Calculated effective hole mass, volume per atom and minimum direct gap of crystals that contain aluminium

The following table contains calculated effective hole mass, volume per atom and minimum direct gap for 7 crystals that contain aluminium. The calculations were done with HSE06 in the unnamed code.

| crystal | hole mass (mₑ) | volume per atom (Å³) | minimum direct gap (eV) |
|---|---|---|---|
| ScAlIn2O6 (C2/m) | 1.5 | 10.99 | 3.24 |
| Lu2ScAlO6 (C2/m) | 1.2 | 11.08 | 5.56 |
| ScAl3C3 (P6_3/mmc) | 0.3 | 11.52 | 2.32 |
| Al6SbAsP4 (C222) | 0.3 | 22.20 | 1.81 |
| AlInAsP (P3m1) | 0.2 | 24.22 | 1.60 |
| GaAlAs2 (P3m1) | 0.2 | 22.94 | 1.62 |
| GaAlSb2 (P3m1) | 0.2 | 29.13 | 0.89 |

There is a general tendency for the volume per atom to be smaller when the minimum direct gap is larger. This does not hold for Lu2ScAlO6 and ScAlIn2O6. Although the minimum direct gap of Lu2ScAlO6 is larger (5.56 eV compared with 3.24 eV), its volume per atom of 11.08 Å³ is larger than the 10.99 Å³ of ScAlIn2O6. I obtain the largest volume per atom for GaAlSb2, with 29.13 Å³, and the smallest for ScAlIn2O6, with 10.99 Å³. I find a mean volume per atom of 11.20 Å³ for the 3 crystals that contain scandium, and 24.62 Å³ for the rest.